# Density and lattice parameter a of crystals of space group P6_3mc that contain carbon: calculated values

I calculated the density and lattice parameter a of 8 crystals of space group P6_3mc that contain carbon with SevenNet-0, using SevenNet, and the values are collected below.

```
crystal  density (g/cm³)  a (Å)
ZrSiC2             4.521  3.409
TiC                4.159  3.600
CuCSN              2.887  3.853
HfSiC2             7.475  3.368
TiSiC2             3.579  3.234
Si2GeC             3.945  3.325
SnC                6.606  3.588
TiSi2C3            3.438  3.144
```

Across these crystals, the lattice parameter a shows no clear dependence on the density. The lattice parameter a ranges from 3.144 Å for TiSi2C3 to 3.853 Å for CuCSN. Split by whether they contain silicon, the crystals give mean lattice parameters a of 3.296 Å (the 5 that do) and 3.680 Å (the rest). Replacing one element by the next in its group, as in TiSiC2 3.234 Å, ZrSiC2 3.409 Å, HfSiC2 3.368 Å, moves the lattice parameter a up and down rather than steadily.